This table gives the density of states near the Fermi level and mean nearest-neighbour distance of 8 crystals of space group Pm as calculated with LAK in VASP 6.6.1. The mean atomic mass is given for reference and is obtained from the formula alone.

| crystal | mean atomic mass (u) | DOS within 0.2 eV of the Fermi level (states/eV per atom) | mean nearest-neighbour distance (Å) |
|---|---|---|---|
| Ti2NbNi2Si3 | 48.79 | 0.783 | 2.411 |
| HfTi2Ni2Si3 | 59.48 | 0.789 | 2.406 |
| ZrTiSiGe | 59.95 | 0.258 | 2.606 |
| TiCoPt2Si4 | 76.16 | 0.269 | 2.403 |
| ZrCoPt2Si4 | 81.58 | 0.307 | 2.400 |
| Zr3HfSi2Ge2 | 81.70 | 0.204 | 2.661 |
| HfCoPt2Si4 | 92.49 | 0.287 | 2.422 |
| NiPtIr2Si4 | 93.82 | 0.227 | 2.386 |

For this set of crystals, knowing the mean nearest-neighbour distance says little about the density of states near the Fermi level. Of all crystals in the table, Zr3HfSi2Ge2 has the largest mean nearest-neighbour distance, at 2.661 Å, and NiPtIr2Si4 the smallest, at 2.386 Å. Replacing one element by the next in its group, as in TiCoPt2Si4 2.403 Å, ZrCoPt2Si4 2.400 Å, HfCoPt2Si4 2.422 Å, changes the mean nearest-neighbour distance without a consistent direction.